Using SIESTA at the PBEsol level, the minimum direct gap and effective electron mass were computed for 9 crystals of space group R-3m, and the table below reports them. Before these calculations, the crystal structures had been relaxed with a different method, r2SCAN. The mean atomic mass is not a calculated result. It follows directly from the chemical formula.

| crystal | mean atomic mass (u) | minimum direct gap (eV) | electron mass (mₑ) |
|---|---|---|---|
| SnCO4 | 32.5 | 1.5 | 0.535 |
| Sc4InN5 | 36.5 | 1.3 | 0.361 |
| Sr2HgB2O6 | 44.9 | 1.6 | 0.383 |
| HfSiO4 | 45.1 | 1.6 | 0.837 |
| LiTaN2 | 54.0 | 1.8 | 0.664 |
| Mg3Hg2O5 | 55.4 | 0.7 | 0.173 |
| NaTaN2 | 58.0 | 1.0 | 0.338 |
| K4CdAs2 | 59.8 | 0.7 | 0.226 |
| Rb3Ag3As2 | 91.2 | 1.4 | 0.328 |

- Among all entries, HfSiO4 shows the largest effective electron mass and Mg3Hg2O5 the smallest effective electron mass, with values of 0.837 mₑ and 0.173 mₑ respectively.
- The two properties tend to move together: where the effective electron mass is larger, the minimum direct gap is usually larger too.
- The tendency does not hold for SnCO4 and Sr2HgB2O6. Here the crystal with the larger effective electron mass is SnCO4 (0.535 mₑ against 0.383 mₑ), but the minimum direct gap of SnCO4 (1.5 eV) is smaller than that of Sr2HgB2O6 (1.6 eV).